## Crystals of four elements: minimum direct gaps

This table holds calculated minimum direct gaps for 9 crystals of four elements. The method was PBE, and the program was CP2K. Before these calculations, the geometries were relaxed with PBEsol. The column of mean atomic mass needs no calculation. The formula fixes it.

```
crystal            minimum direct gap (eV)  mean atomic mass (u)
Mg3Sn3SeS5 (P3m1)                     0.61                  55.7
Ir2SbAsS2 (P2_1)                      1.59                 107.5
BaAl2Si2O8 (P-3)                      5.23                  28.9
Ba3ZrTi2O9 (Pmm2)                     2.53                  49.5
Ge2SnTe2Se (P3m1)                     0.37                  99.7
ZrTi2SnO8 (P-4m2)                     2.51                  36.1
Mg2ZnCdS4 (P4mm)                      1.44                  44.3
TiPbSO2 (Pmm2)                        0.82                  63.8
SrSc2ZrO6 (R32)                       3.24                  36.5
```

In most cases, where the minimum direct gap is larger, the mean atomic mass is lower. The trend fails for Ir2SbAsS2 against Mg3Sn3SeS5. Minimum direct gap: 1.59 eV and 0.61 eV. Mean atomic mass: 107.5 u and 55.7 u. The mean atomic mass of Ir2SbAsS2 is higher despite the larger minimum direct gap.